## Volume per atom, density and band gap in a set of crystals that contain nitrogen

For 10 crystals that contain nitrogen, I computed the volume per atom, density and band gap with the unnamed code at the r2SCAN+D4 level, and the results are collected in the following table. The mean atomic mass follows directly from the formula and does not depend on the calculations.

| crystal | structure | mean atomic mass (u) | volume per atom (Å³) | density (g/cm³) | band gap (eV) |
|---|---|---|---|---|---|
| In6AsPN4 | P3m1 | 71 | 18.7 | 6.287 | 0.000 |
| GaN | zinc blende | 42 | 11.3 | 6.173 | 2.236 |
| InAlN2 | Cm | 42 | 12.7 | 5.544 | 1.655 |
| Ga2PN | P3m1 | 46 | 15.4 | 4.965 | 0.000 |
| Sr2NF | Fd-3m | 52 | 18.7 | 4.625 | 1.765 |
| Al3InN4 | Cm | 31 | 11.5 | 4.535 | 2.792 |
| Ga2PN | P-6m2 | 46 | 17.5 | 4.368 | 0.000 |
| AlN | wurtzite | 20 | 10.3 | 3.297 | 4.950 |
| Mg3N2 | R-3c | 20 | 11.9 | 2.827 | 1.866 |
| CaMg5N4 | C2 | 22 | 12.8 | 2.824 | 1.676 |

A higher mean atomic mass usually goes together with a larger volume per atom in this table. GaN does not fit this tendency: its mean atomic mass is higher than that of CaMg5N4 (42 u against 22 u), yet its volume per atom is smaller (11.3 Å³ against 12.8 Å³). Taking the 3 crystals that contain phosphorus as a group, I obtain a mean volume per atom of 17.2 Å³, against 12.7 Å³ for all other entries.